Listed below are the density, lattice parameter a, Fermi velocity and formation energy of 6 crystals with the Heusler structure, as calculated in ABINIT with LDA.

```
crystal,density (g/cm³),a (Å),mean Fermi velocity (×10⁵ m/s),formation energy (eV/atom)
NbWMo2,12.49,6.2939,6.933,-0.111
YInCu2,8.16,6.4575,6.865,-0.361
HfInAu2,15.75,6.6171,8.036,-0.475
HfGaAu2,15.72,6.4738,7.976,-0.462
HfAlAu2,14.70,6.4695,7.905,-0.586
YCu2Pb,9.88,6.5770,8.828,-0.217
```

Among these crystals, the lattice parameter a is largest for HfInAu2 (6.6171 Å) and smallest for NbWMo2 (6.2939 Å). On the whole, the Fermi velocity is higher where the lattice parameter a is larger. YInCu2 departs from this tendency: its lattice parameter a is larger than that of NbWMo2 (6.4575 Å against 6.2939 Å), yet its Fermi velocity is lower (6.865 ×10⁵ m/s against 6.933 ×10⁵ m/s). In the sequence HfAlAu2 6.4695 Å, HfGaAu2 6.4738 Å, HfInAu2 6.6171 Å, where only one element changes down a group, each step brings a rise in the lattice parameter a.